Sheets that contain molybdenum, layer spacing, mean nearest-neighbour distance and ionisation energy

Calculated layer spacing, mean nearest-neighbour distance and ionisation energy of 9 sheets that contain molybdenum are given below. Method: rVV10. Program: unnamed code.

```json
[
  {"crystal": "WMoTe4", "form": "3 layers", "layer spacing (Å)": 7.1250, "mean nearest-neighbour distance (Å)": 2.7652, "ionisation energy (eV)": 4.856},
  {"crystal": "MoTe2", "form": "4 layers", "layer spacing (Å)": 7.1195, "mean nearest-neighbour distance (Å)": 2.7645, "ionisation energy (eV)": 4.885},
  {"crystal": "MoTeSe", "form": "3 layers", "layer spacing (Å)": 7.0076, "mean nearest-neighbour distance (Å)": 2.6327, "ionisation energy (eV)": 4.985},
  {"crystal": "Mo5Te2Se8", "form": "2 layers", "layer spacing (Å)": 6.7209, "mean nearest-neighbour distance (Å)": 2.5901, "ionisation energy (eV)": 5.109},
  {"crystal": "WMoSe4", "form": "2 layers", "layer spacing (Å)": 6.5890, "mean nearest-neighbour distance (Å)": 2.5685, "ionisation energy (eV)": 5.191},
  {"crystal": "MoSeS", "form": "4 layers", "layer spacing (Å)": 6.4701, "mean nearest-neighbour distance (Å)": 2.4770, "ionisation energy (eV)": 5.265},
  {"crystal": "MoS2", "form": "4 layers", "layer spacing (Å)": 6.1813, "mean nearest-neighbour distance (Å)": 2.4352, "ionisation energy (eV)": 5.488},
  {"crystal": "CoMoTeO6", "form": "2 layers", "layer spacing (Å)": 8.8809, "mean nearest-neighbour distance (Å)": 1.8757, "ionisation energy (eV)": 6.378},
  {"crystal": "MoO3", "form": "2 layers", "layer spacing (Å)": 7.1043, "mean nearest-neighbour distance (Å)": 1.7769, "ionisation energy (eV)": 8.549}
]
```

The ionisation energy of MoO3, 8.549 eV, is the highest in the table. That of WMoTe4, 4.856 eV, is the lowest. Without exception, the crystals sorted by mean nearest-neighbour distance appear in reverse order when sorted by ionisation energy.